# Table of minimum optical phonon frequency and volume per atom for crystals that contain tin

The following table holds calculated values. It gives the minimum optical phonon frequency and volume per atom for 7 crystals that contain tin. The calculations used PBE in the unnamed plane-wave code.

```
crystal               min. optical phonon at Γ (cm⁻¹)  volume per atom (Å³)
HfGe2Sn (R3m)                                   20.66                 29.50
Si5Sn2C (Cm)                                    45.06                 20.58
Rb2SnO2 (P2_12_12_1)                            27.45                 25.88
AuPtSn8 (C222)                                  37.71                 25.63
Si3Sn (P-4m2)                                   97.73                 23.89
Sn3Bi2 (P-3m1)                                  35.39                 33.98
GeSn2C (R3m)                                    56.35                 22.86
```

As a rule, a higher minimum optical phonon frequency goes with a smaller volume per atom in this table. Compare Si3Sn with Si5Sn2C. The minimum optical phonon frequency is higher for Si3Sn (97.73 cm⁻¹ against 45.06 cm⁻¹). The volume per atom is larger for Si3Sn (23.89 Å³ against 20.58 Å³). This runs against the tendency. Among these crystals, the volume per atom is largest for Sn3Bi2 (33.98 Å³). It is smallest for Si5Sn2C (20.58 Å³).